## Layer spacing and effective electron mass of sheets that contain tin

We ran PBE+D3(BJ) calculations in GPAW for 9 sheets that contain tin. The table shows the resulting layer spacing and effective electron mass.

```
crystal        form  layer spacing (Å)  electron mass (mₑ)
SnSeS      3 layers             5.9200                 0.4
BaSnF4     2 layers            11.0427                 0.5
SnS2       2 layers             5.8557                 0.4
PtSnSeS3   2 layers             5.4018                 0.7
Sn3PbO4    2 layers             4.9087                 0.4
Hf2TiSnS8  2 layers             5.7581                 0.4
CdSnS2     2 layers             7.5896                 0.5
PtSnS4     4 layers             5.3087                 0.5
ZnSnSe2    2 layers             7.8443                 0.4
```

Knowing the effective electron mass tells little about the layer spacing here. BaSnF4 has the largest layer spacing here (11.0427 Å). Sn3PbO4 has the smallest (4.9087 Å). The 6 crystals that contain sulfur have a mean layer spacing of 5.9723 Å. The others average 7.9319 Å.